For 19 point defects in crystals that contain molybdenum, the table gives the outward shift of the neighbours and defect formation energy. These values come from calculations with MACE-MPA-0, carried out in MACE.

| crystal | crystal structure | defect | mean outward shift of neighbours (Å) | defect formation energy (eV) |
|---|---|---|---|---|
| TaMoN2 | P3m1 | N vacancy (site 3 of 4), cell of 31 atoms | -0.10 | 1.5 |
| NbMo | Cmm2 | Nb vacancy (site 3 of 3), cell of 23 atoms | -0.02 | 3.6 |
| CuAg2Mo2 | I4mm | Ag-on-Cu antisite, cell of 25 atoms | 0.06 | 0.5 |
| MoS2 | – | S vacancy, sheet, cell of 35 atoms | 0.05 | 1.2 |
| TiMoN2 | P6_3/mmc | Ti vacancy, cell of 31 atoms | 0.06 | 2.8 |
| MoSiGe | I4mm | Ge-on-Mo antisite, cell of 27 atoms | 0.09 | 3.6 |
| MoSi2 | P6_222 | Mo vacancy, cell of 26 atoms | -0.05 | 1.4 |
| WMoN2 | Pmm2 | Mo vacancy, cell of 31 atoms | 0.03 | 0.1 |
| TiNb2MoN4 | Pmm2 | Nb vacancy (site 2 of 2), cell of 31 atoms | 0.02 | 1.2 |
| Mo3Se2S4 | – | S-on-Se antisite (site 2 of 2), sheet, cell of 27 atoms | 0.00 | -0.3 |
| WMoS4 | – | S vacancy (next to 2 Mo and 1 W), sheet, cell of 35 atoms | 0.04 | 2.6 |
| MoTeSe | – | Mo-on-Se antisite, sheet, cell of 36 atoms | 0.21 | 3.7 |
| MoTeS | – | Te-on-S antisite, sheet, cell of 36 atoms | 0.07 | 0.7 |
| WMo3N4 | P-3m1 | Mo-on-W antisite, cell of 32 atoms | 0.00 | -0.2 |
| NbAl10Mo | R-3 | Mo-on-Al antisite (next to 9 Al and 3 Nb), cell of 48 atoms | -0.01 | 0.2 |
| Ti2NiMo | Heusler | Ti-on-Mo antisite, cell of 32 atoms | 0.04 | 0.9 |
| TaWMo2P4 | Cm | P vacancy (next to 3 Mo and 3 W), cell of 23 atoms | 0.04 | 2.6 |
| MoSi3C4 | Cm | C-on-Si antisite (site 5 of 6), cell of 32 atoms | -0.21 | 4.2 |
| Mo | bcc | Mo vacancy, cell of 31 atoms | -0.01 | 3.0 |

No crystal in the table exceeds the Mo-on-Se antisite in MoTeSe in outward shift of the neighbours, which reaches 0.21 Å there, and none falls below the C-on-Si antisite in MoSi3C4, at -0.21 Å. The defect formation energy and the outward shift of the neighbours do not appear to be connected in any evident way here. Grouping by whether they contain silicon, we find a mean outward shift of the neighbours of -0.06 Å for the 3 that do and 0.03 Å for those that do not. The defects are neutral, and their energies refer to atoms exchanged with the pure elements.